# Crystals that contain titanium: shear modulus and mean nearest-neighbour distance

Listed here are 12 crystals that contain titanium together with their shear modulus and mean nearest-neighbour distance, each obtained from a PET-MAD-S 1.6+D3(BJ) calculation in UPET 0.3.1.

```json
[
  {"crystal": "Li2TiMoO6", "structure": "R3", "shear modulus (GPa)": 59, "mean nearest-neighbour distance (Å)": 1.8479},
  {"crystal": "TiSiC2", "structure": "R3m", "shear modulus (GPa)": 101, "mean nearest-neighbour distance (Å)": 1.9172},
  {"crystal": "Ti2BrN2Cl", "structure": "Pmm2", "shear modulus (GPa)": 31, "mean nearest-neighbour distance (Å)": 2.1723},
  {"crystal": "Zr2TiSnN4Cl4", "structure": "Fmm2", "shear modulus (GPa)": 27, "mean nearest-neighbour distance (Å)": 2.2007},
  {"crystal": "ZrTiS6", "structure": "Pm", "shear modulus (GPa)": 26, "mean nearest-neighbour distance (Å)": 2.2877},
  {"crystal": "Ti2Br3Cl5", "structure": "P1", "shear modulus (GPa)": 8, "mean nearest-neighbour distance (Å)": 2.3000},
  {"crystal": "HfTiBrCl7", "structure": "P1", "shear modulus (GPa)": 7, "mean nearest-neighbour distance (Å)": 2.3312},
  {"crystal": "TiPtSe2S2", "structure": "Cm", "shear modulus (GPa)": 24, "mean nearest-neighbour distance (Å)": 2.4108},
  {"crystal": "TiMo3Se2S6", "structure": "Cm", "shear modulus (GPa)": 27, "mean nearest-neighbour distance (Å)": 2.4225},
  {"crystal": "TiSe5", "structure": "Cmcm", "shear modulus (GPa)": 14, "mean nearest-neighbour distance (Å)": 2.4953},
  {"crystal": "TiSn4Se2S8", "structure": "P3m1", "shear modulus (GPa)": 22, "mean nearest-neighbour distance (Å)": 2.5630},
  {"crystal": "TiSnSe3S", "structure": "P3m1", "shear modulus (GPa)": 23, "mean nearest-neighbour distance (Å)": 2.5874}
]
```

Of the crystals in the table, TiSnSe3S has the largest mean nearest-neighbour distance, at 2.5874 Å, and Li2TiMoO6 has the smallest, at 1.8479 Å. There is a broad tendency for the mean nearest-neighbour distance to move opposite to the shear modulus, so that a higher shear modulus mostly comes with a smaller mean nearest-neighbour distance. Among the crystals that break the pattern are TiSnSe3S and HfTiBrCl7, where a higher shear modulus for TiSnSe3S (23 GPa against 7 GPa) goes with a larger mean nearest-neighbour distance (2.5874 Å against 2.3312 Å). A similar exception holds for TiMo3Se2S6 compared with Ti2Br3Cl5: with 27 GPa against 8 GPa, TiMo3Se2S6 has the higher shear modulus, but its mean nearest-neighbour distance is larger, at 2.4225 Å as opposed to 2.3000 Å for Ti2Br3Cl5.

Not all of the crystals listed here are necessarily accessible in practice, since calculations of this kind do not settle that question, and some exist only on paper.